# Band gap and net spin moment per atom of sheets that contain nickel

Each row of the table is one of 6 sheets that contain nickel. The columns give the band gap and net spin moment per atom from HSE06 calculations. The unnamed code was used for all of them. The crystal structures were relaxed beforehand with PBEsol.

```
crystal	band gap (eV)	net moment per atom (μB)
NiPd5Br2	0.00	0.50
MnNiCl4	3.55	1.17
NiHgCl4	3.82	0.33
NiPO3	4.11	0.40
MgNiCl4	4.42	0.33
CdNiCl4	4.43	0.33
```

A larger band gap usually means a smaller net spin moment per atom in this table. The link is a tendency, not an exact one. One exception is MnNiCl4 against NiPd5Br2. MnNiCl4 has the larger band gap (3.55 eV against 0.00 eV). Yet its net spin moment per atom is larger: 1.17 μB against 0.50 μB.